## Formation energy and minimum direct gap of crystals of space group P-1 that contain nitrogen

The table holds formation energy and minimum direct gap for 8 crystals of space group P-1 that contain nitrogen. The values come from r2SCAN+D3(BJ) calculations run in VASP. The formula alone determines the mean atomic mass given in the table.

```
crystal        formation energy (eV/atom)  mean atomic mass (u)  minimum direct gap (eV)
H2C9S2I2N2                           0.12                 26.83                     1.61
H2C9S2Br2N2                          0.07                 21.30                     1.49
H7C14N2Cl                            0.02                  9.94                     0.16
H2C9S2N2Cl2                          0.02                 16.07                     1.42
H7C14N2F                            -0.04                  9.26                     0.26
PtH12C12N2Cl4                       -0.23                 16.81                     1.12
PdH12C12N2Cl4                       -0.24                 13.95                     1.38
NiH12C12N2Cl4                       -0.25                 12.41                     0.77
```

Mean atomic mass and minimum direct gap tend to rise together in this table. H7C14N2Cl goes against this: its mean atomic mass is higher than that of H7C14N2F (9.94 u against 9.26 u), yet its minimum direct gap is smaller (0.16 eV against 0.26 eV). Of all entries, H2C9S2I2N2 has the largest minimum direct gap, at 1.61 eV, and H7C14N2Cl the smallest, at 0.16 eV.